### The shear modulus, longitudinal speed of sound and bulk modulus of crystals that contain phosphorus

Here we collect 10 crystals that contain phosphorus and list their shear modulus, longitudinal speed of sound and bulk modulus. All values were calculated with PBEsol, using VASP 6.6.1.

```
crystal,structure,shear modulus (GPa),longitudinal speed of sound (km/s),bulk modulus (GPa)
In3CuP2Te2,P-4m2,25.12,4.08,58
In5As2P3,R3m,29.32,4.45,61
Al2In2As3P,Amm2,33.54,4.96,67
Mg6As3P,R-3m,34.58,5.86,54
ScAlInBP4,Cm,34.97,5.82,78
Mg6AsP3,R-3m,37.78,6.75,58
Cd2SiGeP4,I-4,38.58,5.47,78
Al2InAsP2,I-4m2,38.72,5.85,75
La4PS3,Pm-3m,47.12,5.16,88
Be2SiSnP4,I-4,58.60,7.03,87
```

You will see that longitudinal speed of sound and shear modulus tend to rise together: where the longitudinal speed of sound is higher, the shear modulus is mostly higher as well. The tendency does not hold everywhere. Take Mg6As3P and La4PS3: Mg6As3P has the higher longitudinal speed of sound, 5.86 km/s against 5.16 km/s, but its shear modulus of 34.58 GPa is lower than the 47.12 GPa of La4PS3. The highest longitudinal speed of sound in the table belongs to Be2SiSnP4, at 7.03 km/s, and the lowest to In3CuP2Te2, at 4.08 km/s. Among the crystals that contain indium, of which there are 5, the longitudinal speed of sound averages 5.03 km/s. The rest of the table averages 6.05 km/s.